Calculated net spin moment per atom and formation energy of crystals of three elements

For 6 crystals of three elements, the net spin moment per atom and formation energy were calculated with VASP 6.6.1 at the PBE+U level. The results are given in the table. The mean atomic mass was determined from the formula of each crystal, not from the calculations.

| crystal | structure | net moment per atom (μB) | formation energy (eV/atom) | mean atomic mass (u) |
|---|---|---|---|---|
| GdPd4As6 | C2/c | 0.650 | −0.478 | 93.9 |
| V4Tl2O9 | C2/m | 0.267 | −2.189 | 50.4 |
| VSbO4 | I4_1md | 0.333 | −2.233 | 39.4 |
| Ba4CrO6 | R-3c | 0.182 | −2.743 | 63.4 |
| Rb3Fe2F7 | I4/mmm | 0.000 | −2.826 | 41.8 |
| Sr4CrO6 | C2/c | 0.182 | −2.852 | 45.3 |

Where the net spin moment per atom is larger, the formation energy is mostly higher too. VSbO4 goes against this: its net spin moment per atom is larger than that of V4Tl2O9 (0.333 μB against 0.267 μB), yet its formation energy is lower (−2.233 eV/atom against −2.189 eV/atom).